## The density and volume per atom of crystals of three elements

The following table contains the density and volume per atom of 17 crystals of three elements. None of the values are measured. They were obtained from calculations with PBEsol in Quantum ESPRESSO 7.5. The column for mean atomic mass comes from the chemical formula alone and not from the calculations.

```
crystal          structure  density (g/cm³)  mean atomic mass (u)  volume per atom (Å³)
HfWN2                P-6m2           15.040                    98                 10.77
YCo2B2              I4/mmm            6.632                    46                 11.44
Mn3CuF8               P2/m            4.281                    32                 12.29
BaLiF3    cubic perovskite            5.343                    40                 12.51
ScIn3O6                 Cm            6.317                    49                 12.76
SrSnO3                Pnma            6.380                    51                 13.24
Fe2PdPt               Pmmm           12.881                   103                 13.32
AlB3P4               P-4m2            2.822                    23                 13.48
Mo2Si3Ge              Amm2            7.081                    58                 13.63
HfSnO3    cubic perovskite            8.288                    69                 13.83
Ti2CuAg               P4mm            7.353                    67                 15.08
NiCuSe2               P3m1            6.498                    70                 17.90
Zn2BeF6               C222            2.529                    28                 18.51
ScAuGe        half-Heusler            8.806                   105                 19.77
Zn4InAs3            P4/mmm            6.224                    75                 20.05
CdHgAs4               F222            6.780                   102                 25.01
Rb3BiCl6             Fm-3m            3.009                    68                 37.42
```

Among the crystals in the table, HfWN2 has the highest density, at 15.040 g/cm³, and Zn2BeF6 the lowest, at 2.529 g/cm³. A higher density usually goes together with a higher mean atomic mass in this table. The comparison of YCo2B2 with Rb3BiCl6 runs against this pattern. Although YCo2B2 has a higher density (6.632 g/cm³ versus 3.009 g/cm³), its mean atomic mass of 46 u is lower than that of Rb3BiCl6 (68 u). Although its atoms are heavier, Rb3BiCl6 is the less dense of the two because they take up more room, with a volume per atom of 37.42 Å³ compared with 11.44 Å³ for YCo2B2. The 3 crystals that contain fluorine have a mean density of 4.051 g/cm³, compared with 7.436 g/cm³ for the others.